# Heat capacity at 300 K, Poisson's ratio and Young's modulus of crystals that contain oxygen

We report here the heat capacity at 300 K, Poisson's ratio and Young's modulus of 8 crystals that contain oxygen, as calculated at the PET-OMAD-S level in UPET.

| crystal | structure | isobaric heat capacity at 300 K (J/(K·mol of atoms)) | Poisson's ratio | Young's modulus (GPa) |
|---|---|---|---|---|
| Hf3SiO8 | Immm | 19 | 0.30 | 272 |
| OsO2 | rutile | 18 | 0.37 | 228 |
| SrCaO2 | P4/mmm | 23 | 0.23 | 158 |
| Sc3InO | Pm-3m | 22 | 0.25 | 151 |
| Sc2GaCu3O6 | C2/m | 20 | 0.35 | 134 |
| MgO | zinc blende | 18 | 0.32 | 130 |
| InCu3Rh2O6 | C2/m | 19 | 0.39 | 106 |
| BaO2 | I4/mmm | 23 | 0.28 | 100 |

The highest Poisson's ratio in the table is that of InCu3Rh2O6 (0.39), and the lowest is that of SrCaO2 (0.23). Broadly speaking, the Poisson's ratio and the heat capacity at 300 K move in opposite directions: where the former is higher, the latter is usually lower. The comparison of InCu3Rh2O6 with MgO runs counter to this trend. Although InCu3Rh2O6 has the higher Poisson's ratio of the two (0.39 against 0.32), its heat capacity at 300 K is higher (19 J/(K·mol of atoms) against 18 J/(K·mol of atoms)).